The table below lists the mean nearest-neighbour distance and Fermi velocity of 13 crystals that contain nickel. I calculated all values with PBEsol in GPAW 26.7.0.

| crystal | structure | mean nearest-neighbour distance (Å) | mean Fermi velocity (×10⁵ m/s) |
|---|---|---|---|
| NiGe | zinc blende | 2.27 | 7.9 |
| NiPtTe2 | R3m | 2.53 | 7.0 |
| TaNi3 | I4/mmm | 2.54 | 4.4 |
| TaNiH | Amm2 | 1.83 | 4.3 |
| Mn2NiPt | Cmmm | 2.61 | 3.9 |
| HfTaNi2 | P4/mmm | 2.63 | 3.5 |
| NiAgRu2 | I4/mmm | 2.59 | 3.5 |
| TiNi2Cu | Heusler | 2.48 | 3.3 |
| FeNiTe2 | P-3m1 | 2.58 | 3.0 |
| NiCuRu | I4mm | 2.51 | 2.9 |
| Ni2OsSi | Heusler | 2.48 | 2.1 |
| ZrHfAlNi | F-43m | 2.80 | 2.1 |
| Ni2HN | P-4m2 | 1.73 | 1.8 |

The Fermi velocities range from 1.8 ×10⁵ m/s for Ni2HN up to 7.9 ×10⁵ m/s for NiGe. I looked for a link between the mean nearest-neighbour distance and the Fermi velocity in these crystals and did not find a clear one. The mean nearest-neighbour distance barely separates NiPtTe2 (2.53 Å) from TaNi3 (2.54 Å). The Fermi velocity does, at 7.0 ×10⁵ m/s against 4.4 ×10⁵ m/s.